The table below lists the surface energy and mean nearest-neighbour distance of 16 films with (001) faces, all calculated with MEAM in LAMMPS.

```
crystal     crystal structure    film  surface energy (J/m²)  mean nearest-neighbour distance (Å)
Mo(001)                   bcc   7.8 Å                  2.943                                2.724
Ir(001)                   fcc   5.8 Å                  2.907                                2.715
Rh(001)                   fcc  20.9 Å                  2.906                                2.687
Fe(001)                   bcc   4.2 Å                  2.530                                2.484
Ti(001)                   fcc  16.2 Å                  2.482                                2.864
CoPt(001)                C2/m  13.3 Å                  2.476                                2.583
Co(001)                   fcc   8.7 Å                  2.108                                2.433
Ni4Pd(001)               C2/m  10.6 Å                  2.005                                2.504
Ni3Pt(001)               C2/c   5.5 Å                  1.930                                2.497
Y(001)                    fcc   5.0 Å                  1.691                                3.303
Ni5Pd(001)               P2/m  12.2 Å                  1.637                                2.510
NiCu2(001)             I4/mmm  21.1 Å                  1.394                                2.515
TiN(001)            rock salt  14.6 Å                  1.302                                2.090
Cu2Pt(001)             I4/mmm  14.7 Å                  1.182                                2.575
Al(001)                   fcc  10.1 Å                  0.848                                2.860
MgAl4(001)               C2/m   6.2 Å                  0.781                                2.697
```

We find no obvious pattern linking the mean nearest-neighbour distance to the surface energy across the table. With a mean nearest-neighbour distance of 2.715 Å against 2.697 Å, Ir(001) and MgAl4(001) look alike, yet their surface energies differ clearly: 2.907 J/m² for Ir(001), 0.781 J/m² for MgAl4(001).